# Crystals of three elements: calculated mean nearest-neighbour distance, density and band gap

The following table reports calculated values of the mean nearest-neighbour distance, density and band gap for 10 crystals of three elements, obtained at the PBEsol+D3(BJ) level in Quantum ESPRESSO.

| crystal | structure | mean nearest-neighbour distance (Å) | density (g/cm³) | band gap (eV) |
|---|---|---|---|---|
| SiC2N4 | Pn-3m | 1.274 | 1.215 | 4.22 |
| BPO4 | I-4 | 1.477 | 2.825 | 7.42 |
| B2PN | Cm | 1.605 | 2.927 | 0.00 |
| AlBN2 | P3m1 | 1.635 | 3.373 | 4.00 |
| CuSi2P3 | Imm2 | 2.210 | 3.424 | 0.00 |
| Mg4Te3Se | Pmm2 | 2.652 | 3.836 | 2.03 |
| AuSi2P3 | Imm2 | 2.242 | 5.202 | 0.00 |
| Zn4Se3S | P-43m | 2.350 | 5.287 | 1.52 |
| ZnCdSe2 | P-4m2 | 2.470 | 5.741 | 0.80 |
| ZnCdTe2 | P-4m2 | 2.650 | 6.034 | 0.97 |

SiC2N4 has the lowest density in the table, 1.215 g/cm³, whereas that of ZnCdTe2, 6.034 g/cm³, is the highest. Taken together, the entries show the density growing with the mean nearest-neighbour distance in most cases, so that a larger mean nearest-neighbour distance mostly goes with a higher density.

A counterexample is provided by Mg4Te3Se, whose mean nearest-neighbour distance is larger than that of Zn4Se3S (2.652 Å against 2.350 Å) while its density is lower (3.836 g/cm³ against 5.287 g/cm³). Mg4Te3Se and ZnCdTe2 have nearly the same mean nearest-neighbour distance, 2.652 Å and 2.650 Å, but clearly different densities, 3.836 g/cm³ and 6.034 g/cm³.